## Results for crystals of space group P-3m1: volumes per atom

The values of volumes per atom shown here for 7 crystals of space group P-3m1 were obtained from calculations with PBE, run in the unnamed code. The mean atomic mass is not a result of the calculations, but follows directly from the chemical formula.

| crystal | volume per atom (Å³) | mean atomic mass (u) |
|---|---|---|
| C | 5.7 | 12 |
| MoH3 | 7.0 | 25 |
| Fe3N2 | 9.4 | 39 |
| Zr4B | 20.6 | 75 |
| Re2Sb3 | 20.9 | 148 |
| MgCd2TeSe2 | 30.3 | 89 |
| Tl3I2 | 42.5 | 173 |

As a rule, though not without exceptions, the mean atomic mass is higher for crystals whose volume per atom is larger. A departure from this pattern is seen for MgCd2TeSe2 and Re2Sb3. Their volumes per atom are 30.3 Å³ and 20.9 Å³, so MgCd2TeSe2 has the larger volume per atom, but the mean atomic masses are 89 u and 148 u, so the mean atomic mass of MgCd2TeSe2 is lower.